What follows are the calculated electron affinity, ionisation energy and band gap of 11 sheets that contain selenium. The method was r2SCAN, and the program was GPAW. The geometries used here were relaxed in advance with PBE+D3(BJ).

```
crystal                        form  electron affinity (eV)  ionisation energy (eV)  band gap (eV)
GaSe        turned 180°, Se over Se                   3.701                     5.9            2.2
PtSe2                  single layer                   4.404                     6.0            1.5
Bi2Se3                 single layer                   4.934                     6.2            1.3
InSe                       3 layers                   4.584                     5.8            1.2
Bi2Te2Se    turned 180°, Te over Te                   4.390                     5.4            1.0
MoSe2                      4 layers                   4.170                     5.1            1.0
HfSnSe4                single layer                   5.194                     6.1            0.9
HfSe2                      2 layers                   5.032                     5.8            0.8
SnSe2          parallel, Se over Sn                   5.512                     6.3            0.8
ZrSe2                      4 layers                   5.311                     5.8            0.5
Hf3Te2SeS3                 2 layers                   4.802                     5.1            0.3
```

The electron affinity and the band gap mostly pull in opposite directions. A larger electron affinity usually comes with a smaller band gap. Compare HfSnSe4 with Hf3Te2SeS3. The electron affinity is 5.194 eV for HfSnSe4 and 4.802 eV for Hf3Te2SeS3. The band gap is 0.9 eV for HfSnSe4 and 0.3 eV for Hf3Te2SeS3. So HfSnSe4 has the larger electron affinity but the larger band gap. The tendency also breaks down for Bi2Se3 and Bi2Te2Se. With 4.934 eV, Bi2Se3 has a larger electron affinity than Bi2Te2Se, which has 4.390 eV. Even so, the band gap of Bi2Se3 is larger, at 1.3 eV versus 1.0 eV. The electron affinity spans a range from 3.701 eV for GaSe to 5.512 eV for SnSe2.